Using the unnamed code with rVV10, the density of states near the Fermi level and lattice parameter a were calculated for 6 crystals of space group Amm2, and the results are collected in the table below.

<table>
<tr><th>crystal</th><th>DOS within 0.2 eV of the Fermi level (states/eV per atom)</th><th>a (Å)</th></tr>
<tr><td>Hg2SeS</td><td>0.397</td><td>3.910</td></tr>
<tr><td>WMoS6</td><td>0.328</td><td>4.651</td></tr>
<tr><td>ReMoO6</td><td>0.183</td><td>3.776</td></tr>
<tr><td>WMoSe6</td><td>0.512</td><td>4.960</td></tr>
<tr><td>Cd2SeS</td><td>0.062</td><td>3.942</td></tr>
<tr><td>Ru2Br3Cl3</td><td>0.740</td><td>5.811</td></tr>
</table>

There is a general tendency for the lattice parameter a and the density of states near the Fermi level to rise together, so a larger lattice parameter a usually comes with a higher density of states near the Fermi level. An exception is WMoS6: its lattice parameter a is larger than that of Hg2SeS (4.651 Å against 3.910 Å), yet its density of states near the Fermi level is lower (0.328 states/eV per atom against 0.397 states/eV per atom). Although the lattice parameter a of Hg2SeS (3.910 Å) is almost equal to that of Cd2SeS (3.942 Å), the density of states near the Fermi level differs clearly: 0.397 states/eV per atom against 0.062 states/eV per atom.